# Crystals that contain oxygen, mean nearest-neighbour distance, minimum direct gap and density

This entry collects mean nearest-neighbour distance, minimum direct gap and density of 12 crystals that contain oxygen. We calculated everything with MS-B86bl, using VASP 6.6.1. The column for mean atomic mass is just taken from the formula, no calculation involved.

| crystal | structure | mean nearest-neighbour distance (Å) | mean atomic mass (u) | minimum direct gap (eV) | density (g/cm³) |
|---|---|---|---|---|---|
| BeO | zinc blende | 1.66 | 12.5 | 7.85 | 3.0 |
| SiO2 | C222_1 | 1.62 | 20.0 | 6.27 | 2.1 |
| SrMgO2 | P4/mmm | 2.43 | 36.0 | 2.20 | 4.1 |
| SrCaO2 | P4/mmm | 2.53 | 39.9 | 3.77 | 4.1 |
| ZnO | P4_2/mnm | 1.97 | 40.7 | 0.89 | 5.3 |
| TeO3 | R-3c | 1.94 | 43.9 | 1.46 | 6.0 |
| YCuO2 | P6_3/mmc | 1.95 | 46.1 | 2.89 | 4.9 |
| YGaCO | P6_3mc | 2.07 | 46.7 | 2.64 | 5.6 |
| MgCd2O3 | P3m1 | 2.10 | 49.5 | 0.49 | 5.4 |
| WO3 | P6/mmm | 1.91 | 58.0 | 1.47 | 6.3 |
| BaSnO3 | cubic perovskite | 2.26 | 60.8 | 1.37 | 7.0 |
| BaSrO2 | P4/mmm | 2.71 | 64.2 | 2.65 | 5.4 |

Of all crystals in the table, BeO has the largest minimum direct gap (7.85 eV) and MgCd2O3 the smallest minimum direct gap (0.49 eV). Roughly speaking, minimum direct gap runs against density: a higher density mostly goes with a smaller minimum direct gap.

Not every pair follows it. For WO3 the density is 6.3 g/cm³ and for MgCd2O3 it is 5.4 g/cm³, but the minimum direct gap of WO3 (1.47 eV) is larger than that of MgCd2O3 (0.49 eV). Same story for YGaCO versus ZnO. The density of YGaCO is higher, 5.6 g/cm³ compared with 5.3 g/cm³, but its minimum direct gap is larger, at 2.64 eV against 0.89 eV for ZnO.